### Calculated lattice parameter a and Young's modulus for crystals with the rock-salt structure that contain germanium

Calculated values of lattice parameter a and Young's modulus for 7 crystals with the rock-salt structure that contain germanium follow. Method: PBEsol, program: GPAW 26.7.0.

```json
[
  {"crystal": "GeC", "a (Å)": 4.347, "Young's modulus (GPa)": 295.84},
  {"crystal": "TaGe", "a (Å)": 5.205, "Young's modulus (GPa)": 173.57},
  {"crystal": "NbGe", "a (Å)": 5.197, "Young's modulus (GPa)": 153.29},
  {"crystal": "HfGe", "a (Å)": 5.379, "Young's modulus (GPa)": 134.36},
  {"crystal": "ZrGe", "a (Å)": 5.409, "Young's modulus (GPa)": 131.48},
  {"crystal": "GeS", "a (Å)": 5.330, "Young's modulus (GPa)": 130.62},
  {"crystal": "GeSe", "a (Å)": 5.555, "Young's modulus (GPa)": 120.68}
]
```

The Young's modulus is highest for GeC at 295.84 GPa and lowest for GeSe at 120.68 GPa. Where the lattice parameter a is larger, the Young's modulus is usually lower. The trend breaks for TaGe and NbGe. Although the lattice parameter a of TaGe is larger, at 5.205 Å against 5.197 Å, its Young's modulus of 173.57 GPa is higher than the 153.29 GPa of NbGe.